Calculated maximum shift of a host atom, outward shift of the neighbours and defect formation energy for point defects in crystals that contain sulfur

For 14 point defects in crystals that contain sulfur, the maximum shift of a host atom, outward shift of the neighbours and defect formation energy were calculated with PBE+D3(BJ) using the unnamed plane-wave code, and the table gives the results.

| crystal | crystal structure | defect | max. shift of a host atom (Å) | mean outward shift of neighbours (Å) | defect formation energy (eV) |
|---|---|---|---|---|---|
| ZrSeS | P3m1 | S-on-Se antisite (site 1 of 3), cell of 36 atoms | 0.03 | -0.03 | -0.526 |
| Nb2Se3S | P-6m2 | S-on-Se antisite (site 1 of 3), cell of 36 atoms | 0.04 | -0.04 | -0.457 |
| WMoSeS3 | P3m1 | Se-on-S antisite (site 2 of 3), cell of 24 atoms | 0.03 | 0.02 | 0.469 |
| GeSeS | P-3m1 | S-on-Ge antisite (next to 6 Se), cell of 54 atoms | 0.06 | -0.01 | 1.058 |
| TaW3Te2S6 | P3m1 | Te-on-S antisite (site 3 of 6), cell of 36 atoms | 0.16 | 0.11 | 1.558 |
| Nb2SeS3 | P3m1 | Se vacancy (site 2 of 2), cell of 35 atoms | 0.53 | 0.18 | 2.291 |
| Pt2Se3S | P-3m1 | Pt vacancy (site 1 of 3), cell of 35 atoms | 0.12 | 0.03 | 2.468 |
| Pt3Se4S2 | P3m1 | Pt vacancy (site 2 of 3), cell of 35 atoms | 0.17 | 0.10 | 2.820 |
| WMo3Se4S4 | Cm | Se vacancy (site 4 of 4), cell of 23 atoms | 0.06 | -0.04 | 3.088 |
| ReMo3S8 | Pmm2 | S vacancy (site 1 of 4), cell of 23 atoms | 0.04 | -0.02 | 3.231 |
| WMoS2O2 | P-6m2 | Mo vacancy, cell of 23 atoms | 1.20 | 0.15 | 4.161 |
| GaS | P6_3/mmc | Ga-on-S antisite, cell of 32 atoms | 0.10 | 0.04 | 5.086 |
| Hf2Se3S | P3m1 | S-on-Hf antisite (next to 6 Se), cell of 24 atoms | 0.11 | -0.10 | 5.275 |
| WMo3S8 | Pmm2 | Mo vacancy (site 1 of 3), cell of 23 atoms | 0.03 | -0.02 | 6.921 |

Across the table, the defect formation energy says little about the maximum shift of a host atom. The Mo vacancy in WMo3S8 has the highest defect formation energy, 6.921 eV, while the S-on-Se antisite in ZrSeS has the lowest, -0.526 eV.

The defects carry no charge, and the energies assume exchange of atoms with the pure elements.